The lattice parameter a and density of 8 crystals with the Heusler structure that contain germanium were calculated with PBEsol in VASP, and the results are collected in the following table.

```
crystal  a (Å)  density (g/cm³)
MnPd2Ge  6.121              9.9
Ru2SiGe  5.912              9.7
ZnCo2Ge  5.659              9.4
Cu2AgGe  6.066              9.2
LiPd2Ge  5.990              9.0
LiCo2Ge  5.527              7.8
LiCu2Ge  5.810              7.0
MgCu2Ge  6.071              6.7
```

No clear connection between the lattice parameter a and the density can be read from these values.